# Films with (11-20) faces, calculated electron affinity and band gap

Values of electron affinity and band gap are given for 11 films with (11-20) faces. All were obtained from r2SCAN calculations performed with VASP.

| crystal | crystal structure | film | electron affinity (eV) | band gap (eV) |
|---|---|---|---|---|
| BaS(11-20) | NiAs type | 8.7 Å | 1.728 | 2.57 |
| AlBN2(11-20) | R3m | 8.5 Å | 2.203 | 3.01 |
| ScGaN2(11-20) | P3m1 | 6.7 Å | 2.239 | 2.33 |
| CaZn2P2(11-20) | P-3m1 | 8.0 Å | 2.747 | 1.61 |
| LiBC(11-20) | P6_3/mmc | 5.5 Å | 3.153 | 1.10 |
| MgZnSe2(11-20) | P3m1 | 8.3 Å | 3.326 | 2.98 |
| InSb(11-20) | wurtzite | 9.2 Å | 3.697 | 1.29 |
| GaAlN2(11-20) | R3m | 4.7 Å | 3.762 | 1.74 |
| GaInBiAs(11-20) | R3m | 8.8 Å | 3.824 | 0.81 |
| GeSnSeS(11-20) | R3m | 6.0 Å | 4.142 | 0.94 |
| GaInAsN(11-20) | P3m1 | 7.5 Å | 4.456 | 0.83 |

- A larger electron affinity tends to accompany a smaller band gap, though not in every case.
- Contrary to this tendency, the band gap of GaAlN2(11-20) (1.74 eV) is larger than that of LiBC(11-20) (1.10 eV), even though the electron affinity of GaAlN2(11-20) (3.762 eV) is larger than that of LiBC(11-20) (3.153 eV).
- In addition, MgZnSe2(11-20) has a larger electron affinity than ScGaN2(11-20) (3.326 eV and 2.239 eV, respectively) but a larger band gap (2.98 eV and 2.33 eV, respectively), which constitutes a further exception.
- The electron affinity is largest for GaInAsN(11-20), at 4.456 eV, and smallest for BaS(11-20), at 1.728 eV.
- Averaged over the 3 crystals that contain indium, the electron affinity is 3.992 eV. Over the other crystals it is 2.913 eV.
- The electron affinity of GaAlN2(11-20) (3.762 eV) is close to that of GaInBiAs(11-20) (3.824 eV). Their band gap, however, differs clearly, at 1.74 eV and 0.81 eV.